# Calculated Fermi velocity, c-axis Drude plasma energy and product of resistivity and mean free path for crystals that contain tin

The table below gives the Fermi velocity, c-axis Drude plasma energy and product of resistivity and mean free path of 14 crystals that contain tin, calculated with r2SCAN in the unnamed code. Mean atomic masses are included for reference. They are fixed by the composition and do not come from the calculations.

| crystal | structure | mean atomic mass (u) | mean Fermi velocity (×10⁵ m/s) | c-axis Drude plasma energy (eV) | resistivity × mean free path (×10⁻¹⁶ Ω m²) |
|---|---|---|---|---|---|
| Si3Sn | I4/mmm | 51 | 14.2 | 13.00 | 4.3 |
| Pd3Sn | I4/mmm | 109 | 8.5 | 7.62 | 11.0 |
| NiCuSn | P3m1 | 80 | 6.1 | 6.44 | 8.4 |
| Ni3Sn | I4/mmm | 74 | 4.1 | 6.43 | 9.3 |
| AuPdSn2 | P-3m1 | 135 | 10.2 | 6.35 | 11.5 |
| CuPdSnSb | P3m1 | 103 | 9.4 | 6.06 | 10.6 |
| IrSn | NiAs type | 155 | 8.5 | 5.24 | 11.2 |
| AgPd2Sn | P-6m2 | 110 | 7.1 | 4.90 | 13.0 |
| NiAgSn2 | P-3m1 | 101 | 8.2 | 4.78 | 11.2 |
| NiAuSnSb | P3m1 | 124 | 7.3 | 4.69 | 11.9 |
| NiAuPdSn | P3m1 | 120 | 5.1 | 4.40 | 12.5 |
| V2Sn | I4/mmm | 74 | 3.4 | 3.96 | 13.1 |
| CoAuSn2 | P-3m1 | 123 | 6.5 | 3.65 | 10.3 |
| SnSb | I4mm | 120 | 13.2 | 2.50 | 14.6 |

The product of resistivity and mean free path and the c-axis Drude plasma energy broadly move in opposite directions: entries whose product of resistivity and mean free path is larger mostly have a c-axis Drude plasma energy that is lower. One departure from the trend involves AuPdSn2 and CoAuSn2. The product of resistivity and mean free path is 11.5 ×10⁻¹⁶ Ω m² for AuPdSn2 and 10.3 ×10⁻¹⁶ Ω m² for CoAuSn2, whereas the c-axis Drude plasma energy is 6.35 eV and 3.65 eV respectively, so the c-axis Drude plasma energy of AuPdSn2 is higher despite its larger product of resistivity and mean free path. At 13.00 eV, the c-axis Drude plasma energy of Si3Sn exceeds that of every other entry, and at 2.50 eV, the c-axis Drude plasma energy of SnSb is below all the rest.